### Data set of point defects in crystals that contain tantalum with distance to the site's neighbours and density of states near the Fermi level

This table lists 19 point defects in crystals that contain tantalum with their distance to the site's neighbours and density of states near the Fermi level. All values were calculated with r2SCAN in VASP.

```
crystal    crystal structure                      defect  mean distance to neighbours (Å)  DOS within 0.4 eV of the Fermi level (states/eV per atom)
Ta6SiGe                 Pm-3  As-doped, cell of 32 atoms                             2.89                                                        0.8
TaRu                    R-3m  Ti-doped, cell of 32 atoms                             2.83                                                        0.9
Ta3SiGe5                  C2  Hf-doped, cell of 27 atoms                             2.81                                                        0.3
Ta2NbIr              Heusler   W-doped, cell of 32 atoms                             2.78                                                        0.5
TaWMo2                  P2/m                    12.5% Ti                             2.78                                                        0.5
TiTaRu2               P4/mmm  Zr-doped, cell of 32 atoms                             2.73                                                        1.0
TaNbMo2P4               Amm2  Hf-doped, cell of 24 atoms                             2.55                                                        0.3
HfTa2C3                 P2/m                    16.7% Si                             2.52                                                        0.3
TiTa3C4                 C2/m                       25% S                             2.51                                                        0.4
TaNbCN                   P-6                     11.1% P                             2.40                                                        0.3
TaNbN                   P31m  Cl-doped, cell of 27 atoms                             2.34                                                        0.5
HfTaB2                P4/mmm   N-doped, cell of 32 atoms                             2.29                                                        0.3
ZrTa7C8                 P2/m                     6.25% N                             2.29                                                        0.3
TaNbC2                P4/mmm  Zr-doped, cell of 32 atoms                             2.27                                                        0.3
TiTaC2                P4/mmm  Hf-doped, cell of 32 atoms                             2.25                                                        0.3
TaVN2                    P-6                    11.1% Nb                             2.17                                                        0.2
TaSiC2                  P3m1                      25% In                             2.15                                                        0.2
TaC                   P6_3mc   N-doped, cell of 32 atoms                             2.06                                                        0.4
Sr2TiTaO6             P4/mmm  Sn-doped, cell of 40 atoms                             2.03                                                        0.2
```

The largest distance to the site's neighbours in the table belongs to As-doped Ta6SiGe, at 2.89 Å, and the smallest to Sn-doped Sr2TiTaO6, at 2.03 Å. As a tendency, distance to the site's neighbours and density of states near the Fermi level rise together. Entries with a larger distance to the site's neighbours generally show a higher density of states near the Fermi level. For Hf-doped Ta3SiGe5 and Cl-doped TaNbN the tendency is reversed: distance to the site's neighbours 2.81 Å against 2.34 Å, density of states near the Fermi level 0.3 states/eV per atom against 0.5 states/eV per atom, so Hf-doped Ta3SiGe5 has the larger distance to the site's neighbours but the lower density of states near the Fermi level. Hf-doped TaNbMo2P4 and N-doped TaC form a further exception. The distance to the site's neighbours of Hf-doped TaNbMo2P4, 2.55 Å, is larger than the 2.06 Å of N-doped TaC, whereas the density of states near the Fermi level of Hf-doped TaNbMo2P4, 0.3 states/eV per atom, is lower than the 0.4 states/eV per atom of N-doped TaC. A close match in distance to the site's neighbours does not mean a close match in density of states near the Fermi level. Ti-doped TaRu has 2.83 Å and Hf-doped Ta3SiGe5 2.81 Å, yet the density of states near the Fermi level is 0.9 states/eV per atom for the one and 0.3 states/eV per atom for the other.